The table lists minimum optical phonon frequency, maximum zone-centre phonon frequency without LO shift and minimum direct gap for 7 crystals of space group P4/mmm, calculated with PBEsol in the unnamed code.

<table>
<tr><th>crystal</th><th>min. optical phonon at Γ (cm⁻¹)</th><th>max. phonon at Γ, no LO shift (cm⁻¹)</th><th>minimum direct gap (eV)</th></tr>
<tr><td>ZrHf2Pb3O9</td><td>-125.2</td><td>752.24</td><td>2.4</td></tr>
<tr><td>Hf2SnPbO6</td><td>-157.3</td><td>773.35</td><td>2.0</td></tr>
<tr><td>Zr2SnPbO6</td><td>-167.9</td><td>754.95</td><td>2.0</td></tr>
<tr><td>Ti2GePbO6</td><td>-208.3</td><td>764.66</td><td>1.8</td></tr>
<tr><td>Ti2SnPbO6</td><td>-176.0</td><td>709.89</td><td>1.2</td></tr>
<tr><td>NaNbSO2</td><td>-191.7</td><td>439.89</td><td>0.9</td></tr>
<tr><td>Sc3InN4</td><td>120.0</td><td>613.67</td><td>0.2</td></tr>
</table>

Of the crystals listed, ZrHf2Pb3O9 has the largest minimum direct gap and Sc3InN4 the smallest. The table shows a tendency toward a higher maximum zone-centre phonon frequency without LO shift in crystals with a larger minimum direct gap. Compare ZrHf2Pb3O9 and Ti2GePbO6: minimum direct gap 2.4 eV against 1.8 eV, maximum zone-centre phonon frequency without LO shift 752.24 cm⁻¹ against 764.66 cm⁻¹. Here the larger minimum direct gap comes with a maximum zone-centre phonon frequency without LO shift that is lower. Sign convention: imaginary phonon frequencies are reported as negative. Their presence marks the structure as unstable in this form.